The following table contains calculated mean nearest-neighbour distance, surface energy and ionisation energy for 14 films with (010) faces. All calculations used PBE and were run in GPAW 26.7.0.

```
crystal	crystal structure	film	mean nearest-neighbour distance (Å)	surface energy (J/m²)	ionisation energy (eV)
Au2S3(010)	Fdd2	7.2 Å	2.324	0.32	5.26
Na2S(010)	Pnma	10.8 Å	2.720	0.41	4.11
SiGeN2O(010)	Cm	6.0 Å	1.701	1.75	6.60
GeSnS2(010)	Cm	4.0 Å	2.500	0.09	4.91
ZrHfO4(010)	Pc	10.6 Å	2.021	1.13	7.04
TaTlS3(010)	Pnma	5.3 Å	2.392	0.29	6.24
GaCuTeSe(010)	Cc	4.2 Å	2.425	0.24	5.25
Zn2CdSe2S(010)	Cm	4.1 Å	2.360	0.24	5.89
Al2AsP(010)	Cm	17.9 Å	2.397	0.80	5.50
Al4InAs2P3(010)	Cm	8.0 Å	2.397	0.71	5.49
Ge2N2O(010)	Cmc2_1	8.8 Å	1.799	1.46	6.58
Ge3TeSeS(010)	Cm	8.0 Å	2.553	0.17	4.95
Ge4SnTe4S(010)	Cm	4.2 Å	2.706	0.16	4.78
GeSnN2(010)	Ima2	3.9 Å	1.893	1.00	4.96
```

The ionisation energy ranges from 4.11 eV for Na2S(010) to 7.04 eV for ZrHfO4(010). As a rule, though not in every case, the mean nearest-neighbour distance is smaller for crystals whose ionisation energy is higher. A comparison of TaTlS3(010) and GeSnN2(010) runs against this tendency. TaTlS3(010) has the higher ionisation energy of the two (6.24 eV against 4.96 eV), while its mean nearest-neighbour distance (2.392 Å) is larger than that of GeSnN2(010) (1.893 Å). With an ionisation energy of 4.95 eV for Ge3TeSeS(010) and 4.96 eV for GeSnN2(010), the two crystals are almost equal in this respect, but the mean nearest-neighbour distance is 2.553 Å for Ge3TeSeS(010) and 1.893 Å for GeSnN2(010). The mean ionisation energy is 6.74 eV for the 3 crystals that contain oxygen and 5.21 eV for those that do not.